The following density of states near the Fermi level and work function values were obtained from Quantum ESPRESSO calculations with PBEsol. The set comprised 11 films that contain silicon.

| crystal | crystal structure | film | DOS within 0.2 eV of the Fermi level (states/eV per atom) | work function (eV) |
|---|---|---|---|---|
| TiSi2(001) | – | 8 Å, Ti at the surface | 0.8 | 3.793 |
| Ni3PdSi4(001) | – | 11 Å, Pd at the surface | 0.3 | 4.587 |
| Ni2PtSi3(010) | – | 10 Å, Pt at the surface | 0.3 | 5.063 |
| WSi2(110) | – | 11 Å, W at the surface | 0.5 | 4.391 |
| CoPtSi2(010) | Pmc2_1 | 5.9 Å | 0.5 | 4.801 |
| IrRuSi2(110) | – | 15 Å, Ru at the surface | 0.5 | 4.901 |
| ZrSi(100) | Pnma | 3.5 Å | 0.9 | 3.111 |
| CoNi2IrSi8(100) | – | 8 Å, Ir at the surface | 0.3 | 5.045 |
| NbWSi4(110) | – | 9 Å, Nb at the surface | 0.6 | 3.801 |
| BaSr2Si3(100) | – | 7 Å, Sr at the surface | 0.7 | 3.401 |
| PtIrSi2(010) | Pmc2_1 | 18.1 Å | 0.2 | 4.782 |

The density of states near the Fermi level ranged from 0.2 states/eV per atom for PtIrSi2(010) to 0.9 states/eV per atom for ZrSi(100). A higher density of states near the Fermi level mostly went together with a smaller work function.

Against the tendency, IrRuSi2(110) shows a higher density of states near the Fermi level than Ni3PdSi4(001) (0.5 states/eV per atom vs. 0.3 states/eV per atom), while its work function is larger (4.901 eV vs. 4.587 eV). The 3 crystals that contain nickel had a mean density of states near the Fermi level of 0.3 states/eV per atom, the others one of 0.6 states/eV per atom.